### Point defects in crystals that contain zirconium: maximum shift of a host atom and outward shift of the neighbours

Below are 12 point defects in crystals that contain zirconium with their maximum shift of a host atom and outward shift of the neighbours, all calculated with EAM using LAMMPS.

| crystal | crystal structure | defect | max. shift of a host atom (Å) | mean outward shift of neighbours (Å) |
|---|---|---|---|---|
| ZrNi5 | F-43m | Zr-on-Ni antisite (16-fold site), cell of 24 atoms | 0.08 | 0.036 |
| Zr2Ti3 | Cm | Zr-on-Ti antisite (site 4 of 6), cell of 30 atoms | 0.05 | 0.033 |
| ZrMo2 | I4_1/amd | Zr vacancy, −0.8% biaxial strain in the (001) plane, cell of 23 atoms | 0.03 | 0.003 |
| Zr | P6/mmm | Zr vacancy (14-fold site), cell of 35 atoms | 0.05 | -0.013 |
| ZrAg | R-3m | Ag-on-Zr antisite, cell of 32 atoms | 0.03 | -0.025 |
| ZrFe2 | cubic Laves | Fe-on-Zr antisite, cell of 24 atoms | 0.07 | -0.026 |
| ZrW2 | I4_1/amd | W-on-Zr antisite, −2.4% biaxial strain in the (001) plane, cell of 24 atoms | 0.03 | -0.028 |
| ZrNi2 | cubic Laves | Zr vacancy, cell of 23 atoms | 0.14 | -0.029 |
| ZrCo2 | cubic Laves | Co-on-Zr antisite, cell of 24 atoms | 0.11 | -0.035 |
| ZrAl3 | I4/mmm | Al vacancy (site 2 of 2), cell of 35 atoms | 0.62 | -0.092 |
| Zr2Al | I4/mcm | Al vacancy, −0.8% biaxial strain in the (001) plane, cell of 23 atoms | 0.15 | -0.115 |
| ZrAl2 | P6_3/mmc | Al vacancy (site 1 of 2), cell of 35 atoms | 0.43 | -0.252 |

As a tendency, the outward shift of the neighbours is smaller where the maximum shift of a host atom is larger. An exception: the Zr-on-Ni antisite in ZrNi5 has a larger maximum shift of a host atom than the W-on-Zr antisite in ZrW2 (0.08 Å against 0.03 Å), and still its outward shift of the neighbours of 0.036 Å is larger than that of the W-on-Zr antisite in ZrW2, -0.028 Å. Likewise, the Zr-on-Ti antisite in Zr2Ti3 has a larger maximum shift of a host atom than the Ag-on-Zr antisite in ZrAg, 0.05 Å compared with 0.03 Å, and still its outward shift of the neighbours is larger, 0.033 Å compared with -0.025 Å. Of these, the Zr-on-Ni antisite in ZrNi5 has the largest outward shift of the neighbours (0.036 Å) and the Al vacancy in ZrAl2 the smallest outward shift of the neighbours (-0.252 Å).